Band gaps of crystals that contain tellurium

Using PBEsol as implemented in Elk 10.4.9, we computed the band gaps of 12 crystals that contain tellurium, and the table shows them side by side. The atomic positions and cell shapes were taken from r2SCAN relaxations done beforehand. One column stands apart: the mean atomic mass follows from the composition, not from the calculations.

```
crystal               mean atomic mass (u)  band gap (eV)
CdTe (rock salt)                    120.00          0.000
GeTe (R3m)                          100.11          0.470
SrCa2Te3 (P-3m1)                     91.76          1.535
ZnBeTeSe (Pmm2)                      70.24          1.393
GaAgTe2 (P-4m2)                     108.20          0.000
MgTe (NiAs type)                     75.95          0.846
SnTe (CsCl type)                    123.16          0.000
CdTe (NiAs type)                    120.00          0.000
Cd3Te2Se (P-6m2)                    111.90          0.000
ZrTeO (half-Heusler)                 78.27          0.549
Mg6SiTe2C (Fm-3m)                    44.11          0.709
MgTe (wurtzite)                      75.95          2.354
```

The 3 crystals that contain cadmium have a mean band gap of 0.000 eV, against 0.873 eV for the rest. As a rule, though not without exceptions, the mean atomic mass is lower where the band gap is larger. The rule does not hold for every pair. SrCa2Te3 has a larger band gap than Mg6SiTe2C (1.535 eV against 0.709 eV), yet a higher mean atomic mass (91.76 u against 44.11 u).